## Calculated density of states near the Fermi level and density of states at the Fermi level for crystals that contain selenium

We calculate the density of states near the Fermi level and density of states at the Fermi level of 7 crystals that contain selenium with LDA in SIESTA 5.4.2 and collect the values in the table below. All structures were relaxed with PBE+D3(BJ) before these calculations. We obtain the mean atomic mass from the formula, not from the calculations.

| crystal | structure | DOS within 0.2 eV of the Fermi level (states/eV per atom) | DOS at the Fermi level (states/eV per atom) | mean atomic mass (u) |
|---|---|---|---|---|
| PtSe2 | CdI2 type | 0.252 | 0.29 | 118 |
| TiSeS | P-3m1 | 0.269 | 0.35 | 53 |
| VMoSe3S | P3m1 | 0.408 | 0.34 | 69 |
| NbWSeS3 | P3m1 | 0.462 | 0.45 | 75 |
| TaSnSe2S2 | P3m1 | 0.493 | 0.48 | 87 |
| ReMoSe2S2 | P3m1 | 0.497 | 0.53 | 84 |
| ReWSe2S2 | P3m1 | 0.506 | 0.55 | 99 |

The density of states at the Fermi level peaks at 0.55 states/eV per atom for ReWSe2S2 and bottoms out at 0.29 states/eV per atom for PtSe2. In most pairs of crystals, the one with the higher density of states at the Fermi level also has the higher density of states near the Fermi level. TiSeS and VMoSe3S go against this tendency: TiSeS has the higher density of states at the Fermi level (0.35 states/eV per atom against 0.34 states/eV per atom), yet its density of states near the Fermi level is lower (0.269 states/eV per atom against 0.408 states/eV per atom).